## Silicon vacancies in crystals that contain germanium: calculated outward shift of the neighbours and maximum shift of a host atom

Here are the outward shift of the neighbours and maximum shift of a host atom I calculated for 9 silicon vacancies in crystals that contain germanium, using MACE-MPA-0 as implemented in MACE 0.3.16.

| crystal | crystal structure | defect | mean outward shift of neighbours (Å) | max. shift of a host atom (Å) |
|---|---|---|---|---|
| Si3GeO8 | P-4 | Si vacancy (site 1 of 2), cell of 23 atoms | 0.0 | 0.498 |
| Si3Ge | P3m1 | Si vacancy (site 6 of 12), cell of 47 atoms | -0.2 | 0.466 |
| Si7Ge | Amm2 | Si vacancy (site 1 of 5), cell of 31 atoms | -0.3 | 0.395 |
| Si9Ge | Imm2 | Si vacancy (site 5 of 5), cell of 29 atoms | -0.3 | 0.371 |
| Si2GeSnO8 | C2/m | Si vacancy, cell of 35 atoms | 0.2 | 0.347 |
| Si9Ge5 | Cm | Si vacancy (site 6 of 9), cell of 27 atoms | -0.3 | 0.344 |
| SiGe | zinc blende | Si vacancy, cell of 53 atoms | -0.3 | 0.269 |
| SiGeO4 | Cmmm | Si vacancy, cell of 23 atoms | 0.1 | 0.180 |
| Mo3Si5Ge | Fmm2 | Si vacancy (next to 3 Ge, 5 Mo and 2 Si), cell of 26 atoms | 0.0 | 0.150 |

Between the maximum shift of a host atom and the outward shift of the neighbours I can see no clear relation in this table.